All elastic constant C11, Young's modulus, elastic constant C44 and volume per atom values in the following table come from PBE calculations in VASP. The table covers 20 crystals of space group Pm-3m.

```
crystal   C11 (GPa)  Young's modulus (GPa)  C44 (GPa)  volume per atom (Å³)
La3InSi       90.62                  52.89         13                36.997
BaCd3Te4      62.43                  31.70          8                33.914
La3AlB        81.72                  63.28         24                29.639
Ca3SiS       109.34                  68.23         18                28.733
K8SeO3        47.85                  17.73          2                26.701
Sc3GaSi      168.77                  96.01         22                24.554
Ca3GeN        98.15                  92.25         42                22.444
Ca3AsN       138.15                 121.03         48                21.708
Sc3TlB       161.33                 132.52         49                20.645
Sc3InN       212.08                 195.33         83                17.910
Sc3AlN       225.98                 204.40         85                17.267
Mg4N          95.20                  96.50         53                17.180
Ru3GaC       492.84                 319.54         96                13.000
GaIn3N4      255.23                 243.85        124                12.377
Sc3InN4      334.61                 317.00        146                11.944
Sc3GaN4      351.23                 337.06        155                11.219
Sc3AlN4      380.71                 376.40        177                10.913
SrB6         413.66                 265.35         73                10.574
AlCo3C       454.42                 297.72         91                10.286
ScTi3N4      536.80                 440.12        164                10.014
```

Crystals with a higher Young's modulus mostly have a higher elastic constant C11 as well. Among the exceptions I count Sc3GaN4 and AlCo3C. Here the crystal with the higher Young's modulus, Sc3GaN4 (337.06 GPa against 297.72 GPa), has the lower elastic constant C11 (351.23 GPa against 454.42 GPa).

Moving one element down its group gives Sc3AlN4 380.71 GPa, Sc3GaN4 351.23 GPa, Sc3InN4 334.61 GPa. The elastic constant C11 decreases throughout. Averaged over the 3 crystals that contain calcium, the elastic constant C11 is 115.21 GPa, against 256.79 GPa for the rest.